### Calculated maximum atomic spin moment and gap between filled and empty levels of point defects in crystals that contain sulfur

For 8 point defects in crystals that contain sulfur we list here the maximum atomic spin moment and gap between filled and empty levels, which were obtained from calculations with WC, carried out in GPAW 26.7.0. The geometries on which these values rest were obtained earlier by relaxation with r2SCAN.

```json
[
  {"crystal": "Y4MgZnS8", "crystal structure": "F-43m", "defect": "6.25% P", "max. spin moment of an atom (μB)": 0.242, "gap between filled and empty levels (eV)": 0.00},
  {"crystal": "SiS2", "crystal structure": "I-42d", "defect": "Bi-doped, cell of 48 atoms", "max. spin moment of an atom (μB)": 0.109, "gap between filled and empty levels (eV)": 0.07},
  {"crystal": "GeCS4", "crystal structure": "I-4", "defect": "Sb-doped, cell of 30 atoms", "max. spin moment of an atom (μB)": 0.109, "gap between filled and empty levels (eV)": 0.16},
  {"crystal": "TlBS3", "crystal structure": "P2_1/c", "defect": "25% Si", "max. spin moment of an atom (μB)": 0.204, "gap between filled and empty levels (eV)": 0.23},
  {"crystal": "In2SeS", "crystal structure": "–", "defect": "P-doped, sheet, cell of 36 atoms", "max. spin moment of an atom (μB)": 0.190, "gap between filled and empty levels (eV)": 0.26},
  {"crystal": "ZrSeS2", "crystal structure": "–", "defect": "V-doped, sheet, cell of 32 atoms", "max. spin moment of an atom (μB)": 1.020, "gap between filled and empty levels (eV)": 0.44},
  {"crystal": "CuCSN", "crystal structure": "R3m", "defect": "25% Co", "max. spin moment of an atom (μB)": 1.563, "gap between filled and empty levels (eV)": 0.54},
  {"crystal": "Zn3Al2S6", "crystal structure": "R3", "defect": "As-doped, cell of 33 atoms", "max. spin moment of an atom (μB)": 0.276, "gap between filled and empty levels (eV)": 0.59}
]
```

A tendency can be seen between the two properties, in that a larger gap between filled and empty levels usually comes with a larger maximum atomic spin moment. A departure from this tendency is seen for Sb-doped GeCS4 and Y4MgZnS8 with 6.25% P. Of the two, Sb-doped GeCS4 has the larger gap between filled and empty levels, 0.16 eV compared with 0.00 eV, whereas its maximum atomic spin moment, 0.109 μB, is smaller than the 0.242 μB of Y4MgZnS8 with 6.25% P.